The density and volume per atom of 15 crystals that contain nitrogen were computed at the PBEsol level with VASP 6.6.1. The table below collects the results.

```
crystal       structure  density (g/cm³)  volume per atom (Å³)
Ga2In3AsN4         Imm2             6.48                15.750
Sr2TaGaN4          P4mm             6.71                14.919
AlBSbN             P3m1             4.98                14.463
Al3GaAsN3          Amm2             4.23                13.129
W3N              P6_322            17.91                13.106
YSc2In3N6            Cm             6.78                12.394
Zr2NbN3             P-6             7.18                12.234
HfSi2Ge2SnN8         P1             6.22                11.651
Sc3GaN4           Pm-3m             4.98                10.864
Hf2TiN3            C2/m            11.51                10.745
Ta4Ru2C3N3        P-62m            13.20                10.524
HfTiNbN3           Cmcm             9.56                10.455
Sc2Al2InN5          R3m             5.29                10.327
RbAlH8N4           P4/n             2.22                 9.449
VMo2Si2N5           R3m             7.00                 8.751
```

Ga2In3AsN4 had the largest volume per atom in the table (15.750 Å³), and VMo2Si2N5 had the smallest volume per atom (8.751 Å³). In these results, volume per atom and density did not appear to be related in any clear way. Each density was computed from two quantities, the mean atomic mass in u and the volume per atom in Å³. Their quotient, multiplied by 1.6605, gave the density in g/cm³.